## Crystals of space group P4/nmm: longitudinal speed of sound and bulk modulus

Each row is one of 12 crystals of space group P4/nmm. The longitudinal speed of sound and bulk modulus come from calculations with PBEsol. The program was VASP 6.6.1.

| crystal | longitudinal speed of sound (km/s) | bulk modulus (GPa) |
|---|---|---|
| NbSiAs | 6.639 | 166.61 |
| WSiGe | 6.254 | 208.73 |
| SrMgSi | 5.377 | 45.18 |
| MgAgP | 5.116 | 88.33 |
| PtSi | 4.942 | 203.00 |
| TiAg | 4.884 | 122.54 |
| NaCuS | 4.818 | 54.88 |
| LiMnAs | 4.262 | 44.96 |
| SrPdPtAs2 | 4.124 | 111.30 |
| KMnSb | 3.302 | 25.29 |
| RbCdSb | 2.703 | 22.76 |
| RbZnBi | 2.301 | 19.18 |

On the whole, a crystal with a higher bulk modulus also has a higher longitudinal speed of sound. This is a tendency, not a law. TiAg and SrMgSi break the pattern. With 122.54 GPa against 45.18 GPa, TiAg has the higher bulk modulus. Its longitudinal speed of sound of 4.884 km/s is lower than the 5.377 km/s of SrMgSi. Take the averages. The 4 crystals that contain silicon come to 5.803 km/s in longitudinal speed of sound, and the rest to 3.939 km/s. NbSiAs has the highest longitudinal speed of sound in the table, at 6.639 km/s. RbZnBi has the lowest longitudinal speed of sound, at 2.301 km/s.